Below are 8 crystals of space group Pa-3 with their Debye temperature, volume per atom and elastic constant C44, all computed with PET-OMat-S using UPET.

```
crystal  elastic Debye temperature (K)  volume per atom (Å³)  C44 (GPa)
AlSb                               253                  27.5      23.35
MoTe2                              215                  25.5      20.16
AlAs                               365                  21.6      37.08
NiAs2                              345                  16.2      37.56
PdP2                               483                  15.9      61.91
PtP2                               479                  15.8      99.07
NiP2                               585                  13.5      69.45
SnO2                               540                  11.5     101.32
```

- AlSb has the largest volume per atom in the table (27.5 Å³), and SnO2 has the smallest volume per atom (11.5 Å³).
- In this table, a higher elastic constant C44 usually comes with a smaller volume per atom.
- Not every pair fits. Although the elastic constant C44 of AlSb is higher than that of MoTe2 (23.35 GPa, 20.16 GPa), its volume per atom, 27.5 Å³, is larger than the 25.5 Å³ of MoTe2.
- Mean volume per atom: 15.1 Å³ for the 3 crystals that contain phosphorus, 20.5 Å³ for the remaining ones.